# Calculated maximum gap near the Fermi level and outward shift of the neighbours of point defects in crystals that contain cadmium

These are my PBE results from VASP for 10 point defects in crystals that contain cadmium, listing the maximum gap near the Fermi level and outward shift of the neighbours of each.

| crystal | crystal structure | defect | max. gap near the Fermi level (eV) | mean outward shift of neighbours (Å) |
|---|---|---|---|---|
| Zn5CdSe2S4 | P3m1 | Cd-on-S antisite (site 4 of 4), cell of 36 atoms | 1.409 | 0.263 |
| Cd4TeSe2S | P3m1 | Cd-on-Se antisite (site 2 of 2), cell of 32 atoms | 0.431 | 0.177 |
| GaInCdO4 | Imma | In vacancy, cell of 27 atoms | 0.895 | 0.157 |
| Mg5CdO6 | C2/m | Cd-on-Mg antisite (site 2 of 3), cell of 36 atoms | 2.496 | 0.124 |
| ZnCdGe2O6 | R3 | Cd-on-Zn antisite, cell of 40 atoms | 1.688 | 0.115 |
| CdTe | zinc blende | Te vacancy, cell of 31 atoms | 1.035 | -0.093 |
| Zn2CdTe3 | Cm | Zn-on-Cd antisite (site 1 of 2), cell of 36 atoms | 0.780 | -0.141 |
| MgZn3Cd2O6 | P3m1 | O vacancy (site 2 of 6), cell of 35 atoms | 0.683 | -0.149 |
| ScInCdO4 | Imma | Sc-on-Cd antisite, cell of 28 atoms | 1.979 | -0.174 |
| Zn2CdS3 | P3m1 | S vacancy (next to 3 Cd and 1 Zn), cell of 23 atoms | 1.559 | -0.242 |

For these entries the maximum gap near the Fermi level and the outward shift of the neighbours look unrelated, at least without a clear trend one way or the other.